## Table of density of states near the Fermi level and change in volume per atom: point defects in crystals that contain tungsten

The following 6 point defects in crystals that contain tungsten were calculated with HISS in the unnamed plane-wave code, and the table reports their density of states near the Fermi level and change in volume per atom.

```json
[
  {"crystal": "WB2", "crystal structure": "P6_3/mmc", "defect": "Mn-doped, cell of 48 atoms", "DOS within 0.4 eV of the Fermi level (states/eV per atom)": 0.21, "change in volume (%)": -0.885},
  {"crystal": "Ni4W", "crystal structure": "I4/m", "defect": "Pt-doped, cell of 30 atoms", "DOS within 0.4 eV of the Fermi level (states/eV per atom)": 0.46, "change in volume (%)": 1.659},
  {"crystal": "W", "crystal structure": "bcc", "defect": "Y-doped, cell of 32 atoms", "DOS within 0.4 eV of the Fermi level (states/eV per atom)": 0.27, "change in volume (%)": 1.477},
  {"crystal": "Rh3W", "crystal structure": "P6_3/mmc", "defect": "Mo-doped, cell of 24 atoms", "DOS within 0.4 eV of the Fermi level (states/eV per atom)": 0.50, "change in volume (%)": -0.083},
  {"crystal": "W2B", "crystal structure": "I4/mcm", "defect": "Al-doped, cell of 24 atoms", "DOS within 0.4 eV of the Fermi level (states/eV per atom)": 0.37, "change in volume (%)": 2.875},
  {"crystal": "WN", "crystal structure": "WC type", "defect": "Sr-doped, cell of 36 atoms", "DOS within 0.4 eV of the Fermi level (states/eV per atom)": 0.27, "change in volume (%)": 3.673}
]
```

Of all entries, Sr-doped WN shows the largest change in volume per atom (3.673 %). At the other end stands Mn-doped WB2, with -0.885 %. Within this table, knowing the change in volume per atom of a crystal gives little indication of its density of states near the Fermi level.